With VASP, the maximum gap near the Fermi level, maximum atomic spin moment, distance to the site's neighbours and change in volume per atom were computed at the PBEsol level for 8 point defects in crystals that contain zirconium, which are collected in the following table.

| crystal | crystal structure | defect | max. gap near the Fermi level (eV) | max. spin moment of an atom (μB) | mean distance to neighbours (Å) | change in volume (%) |
|---|---|---|---|---|---|---|
| ZrCoBi | half-Heusler | 12.5% Fe | 0.68 | 0.846 | 2.6598 | 0.32 |
| ZrMnF6 | Fm-3m | In-doped, cell of 32 atoms | 1.73 | 4.520 | 2.1061 | −2.41 |
| Ba2ZrSnO6 | P4/mmm | 16.7% N | 2.35 | 0.546 | 2.0996 | 1.79 |
| Zr3Ge3N8 | R3 | Sc-doped, cell of 28 atoms | 1.80 | 0.305 | 2.0957 | 1.33 |
| Sr2ZrTiO6 | I4/m | 8.33% N | 1.45 | 0.458 | 2.0579 | 1.08 |
| Ba3ZrTi2O9 | Cmm2 | N-doped, cell of 30 atoms | 1.16 | 0.482 | 2.0303 | 0.84 |
| ZrO2 | P4_2/nmc | Ta-doped, cell of 24 atoms | 3.83 | 0.532 | 1.9907 | −0.72 |
| ZrSiO4 | F-43m | Ga-doped, cell of 24 atoms | 4.87 | 0.090 | 1.8150 | 4.11 |

- At the upper end of the range of distance to the site's neighbours lies ZrCoBi with 12.5% Fe with 2.6598 Å. At the lower end lies Ga-doped ZrSiO4 with 1.8150 Å.
- Crystals with a larger maximum atomic spin moment tend to have a larger distance to the site's neighbours as well.
- One deviation is found for Ta-doped ZrO2 and Sc-doped Zr3Ge3N8. The maximum atomic spin moment is 0.532 μB for Ta-doped ZrO2 and 0.305 μB for Sc-doped Zr3Ge3N8, while the distance to the site's neighbours is 1.9907 Å and 2.0957 Å, so the distance to the site's neighbours of Ta-doped ZrO2 is smaller despite its larger maximum atomic spin moment.
- A mean distance to the site's neighbours of 1.9987 Å is obtained for the 5 crystals that contain oxygen, compared with 2.2872 Å for the others.